For 12 crystals that contain phosphorus, the table gives formation energy and volume per atom. The values come from r2SCAN+D3(BJ) calculations that I run in VASP 6.6.1.

```
crystal               formation energy (eV/atom)  volume per atom (Å³)
In4Sb3P (P-43m)                            −0.21                  32.2
Al8Sb4As3P (I-4m2)                         −0.37                  25.4
P8Se11S (P1)                               −0.08                  24.9
Al3Ga3Sb2As3P (P31m)                       −0.41                  23.9
GdP (rock salt)                            −1.81                  23.2
AlInP2 (P-4m2)                             −0.53                  22.6
Ca3Ag3BiP2 (P-6)                           −0.77                  21.6
Ca3Ag3SbP2 (P-6)                           −0.83                  21.1
AsP5 (Cm)                                   0.03                  20.4
Ca3Ag3AsP2 (P-6)                           −0.90                  19.9
Al2PN (Amm2)                               −0.44                  16.5
GaB5P3N3 (P3m1)                            −0.32                   9.7
```

Of all the crystals here, In4Sb3P comes out with the largest volume per atom (32.2 Å³), while GaB5P3N3 has the smallest (9.7 Å³). Here the formation energy and the volume per atom seem unrelated, at least in any way the table makes clear. The mean volume per atom is 25.6 Å³ among the crystals that contain antimony (there are 4) and 19.9 Å³ among the others. Take Ca3Ag3AsP2 19.9 Å³, Ca3Ag3SbP2 21.1 Å³, Ca3Ag3BiP2 21.6 Å³: one element moves down its group, and each step raises the volume per atom.